Calculated with r2SCAN in the unnamed code, the maximum atomic spin moment and density of states near the Fermi level of 15 point defects in crystals that contain nickel are listed here. All calculations use structures relaxed with PBE.

```
crystal	crystal structure	defect	max. spin moment of an atom (μB)	DOS within 0.4 eV of the Fermi level (states/eV per atom)
Fe7Co4Ni3	P4/mmm	14.3% Mn	3.517	0.60
Fe2Ni2PdPt3	Cmmm	8.33% Au	3.501	0.64
MnCo2Ni	Pmm2	Co vacancy (next to 6 Co, 4 Mn and 2 Ni), cell of 31 atoms	3.451	0.79
FeNi6Os	C2/m	Fe-on-Os antisite, cell of 32 atoms	3.256	0.94
Fe3CoNi8	Cmmm	Ni vacancy (site 2 of 3), cell of 23 atoms	3.208	0.55
Fe2CoNi5	Pmmm	Ni vacancy (site 4 of 4), cell of 31 atoms	3.160	0.55
FeNi4	I4/m	Pt-doped, cell of 30 atoms	3.156	0.94
Al4Co3Ni	Im-3m	Mn-doped, cell of 32 atoms	2.983	0.41
FeCoNi	P3m1	Ni-on-Fe antisite, cell of 27 atoms	2.922	0.97
Co2Ni2SiGe	Pm	Co-on-Ge antisite (next to 6 Co and 4 Ni), cell of 24 atoms	2.183	0.58
Co2NiRh	Pmm2	25% Ru	2.111	0.93
CoNiSi3Ge	R3m	Mn-doped, cell of 24 atoms	1.747	0.30
Ni3Pt	Cu3Au type	B interstitial, cell of 33 atoms	0.947	1.11
V3Co2NiSi3	P3m1	Mn-doped, cell of 36 atoms	0.737	0.37
MgNi3C	Pm-3m	C vacancy, cell of 34 atoms	0.358	0.60
```

In these data, density of states near the Fermi level does not follow maximum atomic spin moment in any clear way. Averaged over the 7 crystals that contain iron, the maximum atomic spin moment is 3.246 μB, against 1.815 μB for the rest.

Maximum atomic spin moment ranges from 0.358 μB for the C vacancy in MgNi3C to 3.517 μB for Fe7Co4Ni3 with 14.3% Mn. For the Fe-on-Os antisite in FeNi6Os and the Ni vacancy in Fe3CoNi8 the maximum atomic spin moments are nearly equal, 3.256 μB and 3.208 μB, while the densities of states near the Fermi level differ clearly, 0.94 states/eV per atom and 0.55 states/eV per atom.